### Change in volume per atom and distance to the site's neighbours of point defects in crystals that contain germanium

The table lists change in volume per atom and distance to the site's neighbours for 15 point defects in crystals that contain germanium. All values were calculated with PET-MAD-S 1.6 in UPET 0.3.1.

```
crystal     crystal structure                      defect  change in volume (%)  mean distance to neighbours (Å)
TiTaSi2Ge2                 C2                    12.5% In                 2.961                           2.8350
GaIn3GeTe5               Imm2   P-doped, cell of 30 atoms                -2.099                           2.7071
Si2GeSn                 P-6m2  Bi-doped, cell of 32 atoms                 0.837                           2.6855
SiGe6Sn5                 P31m  As-doped, cell of 36 atoms                 0.370                           2.6714
CaSiGe                    R3m                      25% Sb                 3.122                           2.6527
WMoSi3Ge                   Cm                    16.7% Ga                -0.059                           2.6518
Al6Ge5                   R-3c  Si-doped, cell of 44 atoms                -0.190                           2.5399
Ge4Sn                    C2/m                     6.25% P                -0.291                           2.4987
Ti4Co7Ge6               Im-3m                    8.33% Sb                 1.765                           2.4794
Si2Ge3                     Cm  As-doped, cell of 30 atoms                 0.252                           2.4715
Si6GeC                     R3  Sb-doped, cell of 32 atoms                 1.780                           2.4421
Si2Ge                   P-3m1  Ga-doped, cell of 24 atoms                 0.208                           2.3908
Si2GeC                     Cm                      25% As                 0.287                           2.3701
SiGe2Sn                   R3m                       25% B                -5.245                           2.2117
SiGeO4                   Cmmm  Ga-doped, cell of 48 atoms                 1.894                           1.9315
```

The distance to the site's neighbours ranges from 1.9315 Å for Ga-doped SiGeO4 to 2.8350 Å for TiTaSi2Ge2 with 12.5% In. In this table, distance to the site's neighbours and change in volume per atom show no clear relation.